Crystals that contain zirconium: mean nearest-neighbour distance and elastic constant C11

Here we compare 13 crystals that contain zirconium. For each, the table gives the mean nearest-neighbour distance and elastic constant C11. These were calculated with PET-OMat-S, using UPET. Calculations of this kind do not show whether all of these crystals can be made. Some of them exist only on paper.

| crystal | structure | mean nearest-neighbour distance (Å) | C11 (GPa) |
|---|---|---|---|
| ZrInNiAu | P4mm | 2.8159 | 121 |
| Zr2HfVO8 | I-42m | 1.9854 | 346 |
| ZrMnInAu | P4mm | 2.9024 | 105 |
| Zr4Se3S | Pm-3m | 2.7078 | 253 |
| Zr2W2C3 | R3m | 2.1959 | 417 |
| LiZr4AlC2 | P-6m2 | 2.5131 | 195 |
| ZrCoSi2 | P4/mmm | 2.7152 | 184 |
| ZrWSe8 | P422 | 2.5811 | 115 |
| Zr2BC | P-3m1 | 2.3924 | 309 |
| Zr3W2N5 | P-6m2 | 2.2218 | 505 |
| Zr4TiN5 | R-3m | 2.2566 | 405 |
| ZrNbH4 | R-3m | 1.9964 | 212 |
| ZrNb5CN5 | P3m1 | 2.2227 | 513 |

Crystals with a higher elastic constant C11 mostly have a smaller mean nearest-neighbour distance. This is a tendency, not a strict rule. Compare Zr4TiN5 with ZrNbH4. The elastic constant C11 of Zr4TiN5 is higher, 405 GPa against 212 GPa. But the mean nearest-neighbour distance of Zr4TiN5 is larger, 2.2566 Å against 1.9964 Å. We see the same break with ZrNb5CN5 and Zr2HfVO8. For ZrNb5CN5, the elastic constant C11 is 513 GPa. For Zr2HfVO8, it is 346 GPa. So ZrNb5CN5 has the higher elastic constant C11 of the two. Still, its mean nearest-neighbour distance is larger: 2.2227 Å for ZrNb5CN5 and 1.9854 Å for Zr2HfVO8. The largest mean nearest-neighbour distance in the table is that of ZrMnInAu. The smallest is that of Zr2HfVO8.